Below are Poisson's ratio, shear modulus, net spin moment per atom and transverse speed of sound for 8 crystals of space group Pm-3m that contain oxygen. All values come from PBEsol calculations run in VASP 6.6.1.

| crystal | Poisson's ratio | shear modulus (GPa) | net moment per atom (μB) | transverse speed of sound (km/s) |
|---|---|---|---|---|
| Mg3NiO4 | 0.23 | 116.11 | 0.000 | 5.094 |
| MgNi3O4 | 0.30 | 95.53 | 0.000 | 3.922 |
| Sr3VO4 | 0.24 | 66.47 | 0.000 | 3.584 |
| MgFe3O4 | 0.34 | 66.88 | 1.500 | 3.470 |
| Sr3NiO4 | 0.27 | 54.40 | 0.249 | 3.220 |
| Ce3InO | 0.24 | 51.39 | 0.300 | 2.501 |
| Cd3CoO4 | 0.37 | 43.82 | 0.378 | 2.370 |
| CdCo3O4 | 0.45 | 18.27 | 1.113 | 1.602 |

Splitting the table by whether the crystals contain nickel gives a mean net spin moment per atom of 0.083 μB for those 3 and 0.658 μB for the others. Transverse speed of sound and net spin moment per atom mostly change in opposite directions, with higher transverse speeds of sound going along with smaller net spin moments per atom. MgFe3O4 and Ce3InO go against this. MgFe3O4 has the higher transverse speed of sound (3.470 km/s against 2.501 km/s), yet its net spin moment per atom, 1.500 μB, is larger than that of Ce3InO, 0.300 μB.